Each of the 10 crystals of space group C2 in the table was calculated with PET-MAD-S 1.6 in UPET 0.3.1, and the table gives the resulting volume per atom and bulk modulus.

```
crystal	volume per atom (Å³)	bulk modulus (GPa)
Ga3InCd2S8	23.85	39.98
ZrSi2Ge3N8	11.18	188.85
Zn2Cu2SiSn3P8	20.96	73.25
Ga3In2As2N3	16.97	107.35
La2TaNbS8	23.57	69.40
Nb4P4Se3S	17.11	122.00
ZnCdCu4Ge2Te8	28.01	49.84
Ga4P3F3	16.96	55.75
Mg2GeSnAs2P2	24.92	57.82
ZrTiSi2Ge2	16.26	110.89
```

In bulk modulus, the table spans from Ga3InCd2S8, at 39.98 GPa, up to ZrSi2Ge3N8, at 188.85 GPa. Crystals with a higher bulk modulus tend to have a smaller volume per atom, though not in every case. The tendency does not hold for Zn2Cu2SiSn3P8 and Ga4P3F3. Although the bulk modulus of Zn2Cu2SiSn3P8 is higher (73.25 GPa compared with 55.75 GPa), its volume per atom of 20.96 Å³ is larger than the 16.96 Å³ of Ga4P3F3. Among the 3 crystals that contain silicon, the bulk modulus averages 124.33 GPa. For the remaining crystals, the average is 71.73 GPa.